Minimum direct gaps of crystals of two elements

This table contains 9 crystals of two elements with their minimum direct gaps, calculated with PBE+D2 in Quantum ESPRESSO 7.5. Structure relaxation was carried out with PBE+D3(BJ) prior to the calculations reported here. The mean atomic mass is not a calculated result. It follows from the chemical formula.

```
crystal    structure  mean atomic mass (u)  minimum direct gap (eV)
InTe        P6_3/mmc                   121                      0.3
MoSe2       P6_3/mmc                    85                      1.5
CdCl2          P-4m2                    61                      2.9
CdCl2       fluorite                    61                      2.4
MoS2        P6_3/mmc                    53                      1.7
ZrS2        P4_2/nmc                    52                      0.9
Nb2O5           C2/c                    38                      2.8
SiC           P6_3mc                    20                      3.1
SiC      zinc blende                    20                      4.6
```

- In most cases, the higher the mean atomic mass, the smaller the minimum direct gap.
- The tendency does not hold for CdCl2 (P-4m2) compared with ZrS2. Although CdCl2 (P-4m2) has the higher mean atomic mass (61 u, against 52 u for ZrS2), its minimum direct gap of 2.9 eV is larger than the 0.9 eV of ZrS2.
- Of all entries, SiC (zinc blende) has the largest minimum direct gap, at 4.6 eV, and InTe the smallest, at 0.3 eV.